# Calculated surface energy, electron affinity, mean nearest-neighbour distance and minimum direct gap of films that contain oxygen

For 11 films that contain oxygen, I computed the surface energy, electron affinity, mean nearest-neighbour distance and minimum direct gap with SIESTA at the PBEsol level, and the results are collected in the following table.

| crystal | crystal structure | film | surface energy (J/m²) | electron affinity (eV) | mean nearest-neighbour distance (Å) | minimum direct gap (eV) |
|---|---|---|---|---|---|---|
| SnO2(100) | Pbcn | 9.6 Å | 1.781 | 6.88 | 2.0425 | 0.950 |
| ZnO(110) | zinc blende | 9.7 Å | 1.316 | 4.52 | 1.9276 | 1.372 |
| LiGaO2(001) | I4_1/amd | 8.5 Å | 1.285 | 4.36 | 1.9854 | 1.842 |
| Ta2O5(001) | C2/m | 13.8 Å | 0.989 | 4.33 | 1.8934 | 2.138 |
| MgZnO2(110) | P4/mmm | 12.6 Å | 1.084 | 2.93 | 2.1161 | 2.761 |
| LiAlO2(11-20) | R-3m | 5.6 Å | 2.359 | 2.53 | 1.8670 | 3.365 |
| LaNbO4(001) | I4_1/a | 8.8 Å | 0.793 | 2.95 | 1.9592 | 3.750 |
| ZrHfO4(100) | I-4m2 | 6.0 Å | 1.103 | 2.83 | 1.9831 | 3.777 |
| HfO2(100) | I4_1/amd | 8.0 Å | 1.129 | 2.53 | 1.9816 | 4.529 |
| ZrO2(010) | Pnma | 4.0 Å | 0.597 | 2.41 | 1.9584 | 4.774 |
| CsClO4(001) | F-43m | 8.1 Å | 0.087 | 1.40 | 1.7713 | 5.620 |

Among these crystals, the surface energy reaches its maximum of 2.359 J/m² for LiAlO2(11-20) and its minimum of 0.087 J/m² for CsClO4(001). As a tendency, the surface energy and the minimum direct gap run in opposite directions: the crystals whose surface energy is higher mostly have a minimum direct gap that is smaller. The tendency does not hold for LiAlO2(11-20) and LiGaO2(001). The surface energy is 2.359 J/m² for LiAlO2(11-20) and 1.285 J/m² for LiGaO2(001), so it is higher for LiAlO2(11-20), whereas the minimum direct gap of LiAlO2(11-20) (3.365 eV) is larger than that of LiGaO2(001) (1.842 eV).